**Results for crystals of space group Cm, static permittivity, Poisson's ratio and transverse speed of sound**

The table lists static permittivity, Poisson's ratio and transverse speed of sound for 9 crystals of space group Cm, all calculated with PBEsol in VASP 6.6.1.

| crystal | static relative permittivity | Poisson's ratio | transverse speed of sound (km/s) |
|---|---|---|---|
| AlBN2 | 9.55 | 0.2397 | 7.007 |
| Mg2SiSnO6 | 9.96 | 0.2956 | 3.300 |
| Al6SbAs4P | 11.85 | 0.2804 | 3.183 |
| Be5HgTe6 | 10.37 | 0.2535 | 2.384 |
| KPTeH2O3 | 7.26 | 0.2230 | 2.056 |
| K2IBrO6 | 8.75 | 0.2318 | 2.053 |
| Y2Tl2TeS3 | 25.22 | 0.2617 | 1.994 |
| RbPTeH2O3 | 6.57 | 0.2314 | 1.912 |
| CsPTeH2O3 | 6.39 | 0.2481 | 1.735 |

Range of static permittivity: from 6.39 for CsPTeH2O3 up to 25.22 for Y2Tl2TeS3. On the whole, static permittivity and Poisson's ratio rise together. Where the static permittivity is higher, the Poisson's ratio is mostly higher too. An exception is KPTeH2O3 against CsPTeH2O3. Its static permittivity is higher (7.26 against 6.39), yet its Poisson's ratio is lower (0.2230 against 0.2481). Averaged over the 5 crystals that contain oxygen, the static permittivity is 7.79. The remaining crystals average 14.25.

These calculations do not show whether all of these crystals can be made. Some exist only on paper.